The values in this table come from PBEsol calculations in VASP and cover the formation energy and mean nearest-neighbour distance of 16 crystals of space group P-4m2. The mean atomic mass in the table follows from the formula and is not a calculated result.

| crystal | mean atomic mass (u) | formation energy (eV/atom) | mean nearest-neighbour distance (Å) |
|---|---|---|---|
| Si3Ge4Pb | 73 | 0.1361 | 2.45 |
| Si14GePb | 42 | 0.0907 | 2.37 |
| Si4GeC3 | 28 | 0.0580 | 1.96 |
| KMnCuN2 | 37 | 0.0023 | 2.13 |
| CdSnP2 | 73 | -0.0635 | 2.53 |
| GaIn5N6 | 61 | -0.0939 | 2.11 |
| Ni3Pt3Sb2 | 126 | -0.1745 | 2.70 |
| RbBaInP2 | 80 | -0.2898 | 3.04 |
| InPtSn | 143 | -0.5039 | 2.76 |
| WSnS4 | 72 | -0.5319 | 2.46 |
| La2ZnNiSb4 | 111 | -0.7544 | 2.90 |
| YTaSe4 | 98 | -0.8826 | 2.68 |
| YTaS4 | 66 | -1.1605 | 2.54 |
| Ba2CdSe2F2 | 83 | -2.4452 | 2.64 |
| YTaO4 | 56 | -3.1727 | 2.10 |
| ZrTi3O8 | 30 | -3.2335 | 1.96 |

We find no clear link between the mean atomic mass and the formation energy in this set. In the series YTaO4 -3.1727 eV/atom, YTaS4 -1.1605 eV/atom, YTaSe4 -0.8826 eV/atom, one element moves down its group from entry to entry, and the formation energy increases every time.